Crystals that contain hafnium: volume per atom and net spin moment per atom

The table lists the volume per atom and net spin moment per atom of 12 crystals that contain hafnium, calculated with PBE in VASP 6.6.1. The mean atomic mass follows from the formula alone and does not come from the calculations.

```
crystal               volume per atom (Å³)  net moment per atom (μB)  mean atomic mass (u)
Hf9CoMo4 (P6_3/mmc)                   19.6                       0.0                146.37
Hf3Ni2Ge3 (Cmcm)                      16.1                       0.0                108.84
HfCoGe (Pnma)                         15.2                       0.0                103.35
Hf3Fe8W (P3m1)                        13.6                       1.0                 97.17
Hf3V2Ga6 (Pmmn)                       16.9                       0.0                 95.97
Hf4Mn3Cr5 (P6_3/mmc)                  14.6                       0.0                 94.90
HfVGe2 (R-3m)                         17.9                       0.2                 93.67
Hf2Mn4Si3Ge (Pma2)                    13.8                       0.4                 73.36
HfIrMo2O8 (C2/m)                      11.7                       0.2                 57.55
HfVNiSi4 (Cmcm)                       14.2                       0.1                 57.21
HfMnO3 (R3c)                          12.1                       0.0                 56.29
HfCo3B4 (P6_3/m)                       9.1                       0.0                 49.82
```

Across the table, the volume per atom spans from 9.1 Å³ for HfCo3B4 up to 19.6 Å³ for Hf9CoMo4. In most cases, the crystals with the larger volume per atom also have the higher mean atomic mass. A departure from this pattern appears for HfVGe2 and HfCoGe. The volume per atom is larger for HfVGe2 (17.9 Å³) than for HfCoGe (15.2 Å³), yet the mean atomic mass is lower for HfVGe2 (93.67 u) than for HfCoGe (103.35 u). Hf4Mn3Cr5 and Hf3Fe8W likewise run against the tendency. With 14.6 Å³, Hf4Mn3Cr5 has a larger volume per atom than Hf3Fe8W, which has 13.6 Å³. Nevertheless, the mean atomic mass of Hf4Mn3Cr5 is lower: 94.90 u versus 97.17 u.